**Density, formation energy and volume per atom of crystals that contain gold**

Density, formation energy and volume per atom were calculated for 14 crystals that contain gold with PBEsol in VASP and are collected below.

```
crystal     structure  density (g/cm³)  formation energy (eV/atom)  volume per atom (Å³)
Li4AgAuSb2      P-4m2             6.88                       -0.51                 17.38
Sr2CuAuO4        C2/m             6.99                       -1.67                 14.83
Mg4Ag3Au        Im-3m             7.32                       -0.34                 17.53
RbAu3AsI         P3m1             7.74                       -0.24                 31.39
Au2PTe3I2          Pm             7.81                       -0.11                 28.20
EuAuSb       P6_3/mmc            10.33                       -0.90                 25.21
Au6AsPO8          P23            10.49                       -0.38                 14.01
In4AuPd3         P3m1            10.73                       -0.18                 18.87
CuAu3Sn4         Pmma            10.88                       -0.16                 21.54
AgAu2Sn2     I4_1/amd            11.29                       -0.03                 21.74
AgAu6Sn5         P3m1            12.37                        0.04                 21.06
CuAgAuBi         P3m1            12.55                        0.27                 19.09
In2Ag3Au3        Pmm2            13.08                       -0.02                 18.16
AgAu2            Cmmm            16.09                        0.01                 17.26
```

Volume per atom and formation energy show no consistent trend here. RbAu3AsI has the largest volume per atom in the table, 31.39 Å³. Au6AsPO8 has the smallest, 14.01 Å³.